# Calculated distance to the site's neighbours, change in volume per atom and density of states near the Fermi level of point defects in crystals that contain nitrogen

The values in the table are the distance to the site's neighbours, change in volume per atom and density of states near the Fermi level of 14 point defects in crystals that contain nitrogen, each calculated with r2SCAN in VASP.

| crystal | crystal structure | defect | mean distance to neighbours (Å) | change in volume (%) | DOS within 0.4 eV of the Fermi level (states/eV per atom) |
|---|---|---|---|---|---|
| ZrHfCN | R3m | W-doped, cell of 28 atoms | 2.2916 | −1.43 | 0.220 |
| Ti3Mo3C2N4 | P3m1 | 25% O | 2.1835 | −0.11 | 0.491 |
| Zr2NbCN2 | Imm2 | 10% O | 2.3663 | 0.18 | 0.332 |
| HfTi3C3N | R3m | Zr-doped, cell of 32 atoms | 2.2521 | 0.32 | 0.183 |
| ZrHfN2 | P-6m2 | 12.5% C | 2.2742 | 1.01 | 0.228 |
| TiNbN2 | Pmm2 | 25% C | 2.2135 | 2.03 | 0.627 |
| Nb2CN | Imm2 | 12.5% S | 2.3851 | 2.69 | 0.468 |
| ZrHf4NbN6 | P3m1 | 8.33% Pb | 2.4838 | 2.72 | 0.302 |
| TaNbCN | R3m | Cl-doped, cell of 28 atoms | 2.5801 | 3.51 | 0.353 |
| Ta4W2CN5 | Pm | S-doped, cell of 24 atoms | 2.3714 | 3.94 | 0.306 |
| TaMoN | P4/nmm | P-doped, cell of 24 atoms | 2.3798 | 4.02 | 0.264 |
| Hf3TaNb2N6 | P3m1 | 16.7% S | 2.5816 | 7.58 | 0.313 |
| VN | NiAs type | 25% S | 2.3439 | 12.20 | 0.633 |
| Ta3Nb3CN5 | P4mm | 20% Se | 2.7269 | 13.50 | 0.392 |

Where the distance to the site's neighbours was larger, the change in volume per atom was usually larger too. A counterexample came from ZrHf4NbN6 with 8.33% Pb and VN with 25% S: with 2.4838 Å the distance to the site's neighbours of ZrHf4NbN6 with 8.33% Pb was larger than the 2.3439 Å of VN with 25% S, but its change in volume per atom of 2.72 % was smaller than 12.20 %. The largest distance to the site's neighbours belonged to Ta3Nb3CN5 with 20% Se (2.7269 Å), the smallest to Ti3Mo3C2N4 with 25% O (2.1835 Å).